I computed the change in volume per atom and gap between filled and empty levels for 16 sodium-doped crystals that contain oxygen with r2SCAN, using the unnamed code, and collect the results in the following table.

<table>
<tr><th>crystal</th><th>crystal structure</th><th>defect</th><th>change in volume (%)</th><th>gap between filled and empty levels (eV)</th></tr>
<tr><td>BaTiO3</td><td>R3m</td><td>Na-doped, cell of 45 atoms</td><td>−1.22</td><td>0.000</td></tr>
<tr><td>MgAl2O4</td><td>Cmcm</td><td>Na-doped, cell of 42 atoms</td><td>1.04</td><td>0.000</td></tr>
<tr><td>SrCaTi2O6</td><td>I-42m</td><td>Na-doped, cell of 40 atoms</td><td>0.27</td><td>0.000</td></tr>
<tr><td>SrHfO3</td><td>I4/mcm</td><td>Na-doped, cell of 30 atoms</td><td>−0.10</td><td>0.000</td></tr>
<tr><td>MgGeO3</td><td>R-3</td><td>Na-doped, cell of 40 atoms</td><td>1.61</td><td>0.000</td></tr>
<tr><td>Mg2ZnO3</td><td>P-3m1</td><td>Na-doped, cell of 24 atoms</td><td>1.49</td><td>0.000</td></tr>
<tr><td>MgO2</td><td>Pa-3</td><td>Na-doped, cell of 48 atoms</td><td>1.56</td><td>0.000</td></tr>
<tr><td>CaAl2O4</td><td>P2_1/m</td><td>Na-doped, cell of 28 atoms</td><td>0.07</td><td>0.000</td></tr>
<tr><td>CaO2</td><td>C2/c</td><td>Na-doped, cell of 54 atoms</td><td>0.05</td><td>0.041</td></tr>
<tr><td>Ca2Nb2O7</td><td>Fd-3m</td><td>Na-doped, cell of 44 atoms</td><td>0.05</td><td>0.262</td></tr>
<tr><td>ZrO2</td><td>P2_1/c</td><td>Na-doped, cell of 24 atoms</td><td>1.82</td><td>0.755</td></tr>
<tr><td>Ta2O5</td><td>C2/c</td><td>Na-doped, cell of 28 atoms</td><td>3.93</td><td>0.891</td></tr>
<tr><td>TiO2</td><td>I4_1/amd</td><td>Na-doped, cell of 54 atoms</td><td>3.09</td><td>1.310</td></tr>
<tr><td>SiO2</td><td>P3_221</td><td>Na-doped, cell of 27 atoms</td><td>7.53</td><td>1.653</td></tr>
<tr><td>LiO</td><td>P6_3/mmc</td><td>Na-doped, cell of 72 atoms</td><td>1.67</td><td>2.811</td></tr>
<tr><td>LiTaO3</td><td>R3c</td><td>Na-doped, cell of 40 atoms</td><td>2.04</td><td>4.240</td></tr>
</table>

The change in volume per atom is largest for Na-doped SiO2, with 7.53 %, and smallest for Na-doped BaTiO3, with −1.22 %. In most cases, the crystal with the larger gap between filled and empty levels also has the larger change in volume per atom. The tendency does not hold for Na-doped Ca2Nb2O7 and Na-doped MgGeO3: although the gap between filled and empty levels of Na-doped Ca2Nb2O7 (0.262 eV) is larger than that of Na-doped MgGeO3 (0.000 eV), the change in volume per atom of Na-doped Ca2Nb2O7 (0.05 %) is smaller than that of Na-doped MgGeO3 (1.61 %). Split into two groups, the table gives a mean change in volume per atom of 0.11 % for the 4 crystals that contain calcium and 2.04 % for all others.